**A data brief on crystals of three elements: density, volume per atom and formation energy**

The table below gives the density, volume per atom and formation energy of 7 crystals of three elements, calculated with PET-OMat-S in UPET 0.3.1. The mean atomic mass is not a result of the calculations. It follows directly from the formula.

| crystal | density (g/cm³) | volume per atom (Å³) | mean atomic mass (u) | formation energy (eV/atom) |
|---|---|---|---|---|
| K2PtI6 (Fm-3m) | 4.63 | 41.232 | 115 | -0.8857 |
| GaIn2As3 (Imm2) | 5.25 | 27.607 | 87 | -0.2570 |
| BaTiSe3 (P3m1) | 5.05 | 27.753 | 84 | -1.1868 |
| Mg6Te5Se (C2/m) | 4.64 | 25.708 | 72 | -0.8730 |
| HfVSi2 (Cmmm) | 7.68 | 15.447 | 71 | -0.2986 |
| ZnAl4Pt (I422) | 6.28 | 16.241 | 61 | -0.3564 |
| Nb3Al7Ni2 (Fmmm) | 5.24 | 15.453 | 49 | -0.2337 |

Among these crystals, K2PtI6 has the largest volume per atom (41.232 Å³) and HfVSi2 the smallest (15.447 Å³). As a rule, the volume per atom is larger where the mean atomic mass is higher, though the trend is not strict. The trend does not hold for GaIn2As3 and BaTiSe3. Although GaIn2As3 has a higher mean atomic mass (87 u versus 84 u), its volume per atom is smaller, at 27.607 Å³ compared with 27.753 Å³.